Below are density of states near the Fermi level, mean nearest-neighbour distance and density of 17 crystals of three elements. We calculated them with the unnamed plane-wave code at the r2SCAN level. Mean atomic masses were not calculated. They were taken from the formulas.

```
crystal,structure,mean atomic mass (u),DOS within 0.2 eV of the Fermi level (states/eV per atom),mean nearest-neighbour distance (Å),density (g/cm³)
CaCo2Si2,I4/mmm,43,0.4,2.406,4.815
TiTa3C4,Pmmm,80,0.3,2.204,12.181
NbRuMo,P3m1,97,1.2,2.704,10.229
VSiGe,I4mm,51,0.4,2.583,6.216
Al5RuW2,P4/mmm,75,0.5,2.685,8.479
CaAg2Ge2,I4/mmm,80,0.3,2.673,6.539
Ti2CoCu,P4/mmm,55,1.1,2.599,6.704
TiMoC,R3m,52,0.7,2.103,6.798
NbAl5Ni2,I4/mmm,43,0.3,2.492,5.194
NaWO3,cubic perovskite,51,0.2,2.099,7.263
Ni4PdPt2,R3m,104,0.7,2.543,13.350
ZnCuO2,C2/m,40,0.6,2.095,7.050
NbAl2Ru,I-4m2,62,0.5,2.764,6.797
HfTi3N4,Pmmm,47,0.4,2.128,7.768
TiNbO4,I-4m2,34,0.4,1.996,4.580
TaCuIr2,P4/mmm,157,0.2,2.687,18.200
Al3Ni2Cu3,P4mm,49,0.4,2.466,6.588
```

The mean nearest-neighbour distance ranges from 1.996 Å for TiNbO4 to 2.764 Å for NbAl2Ru. Crystals with a higher mean atomic mass mostly have a larger mean nearest-neighbour distance as well. TiTa3C4 breaks the pattern when set beside VSiGe. Its mean atomic mass is higher (80 u against 51 u). Its mean nearest-neighbour distance, however, is smaller (2.204 Å against 2.583 Å). Another exception is TiMoC compared with NbAl5Ni2. The higher mean atomic mass belongs to TiMoC, with 52 u versus 43 u for NbAl5Ni2. The mean nearest-neighbour distance of TiMoC is still smaller, at 2.103 Å versus 2.492 Å for NbAl5Ni2.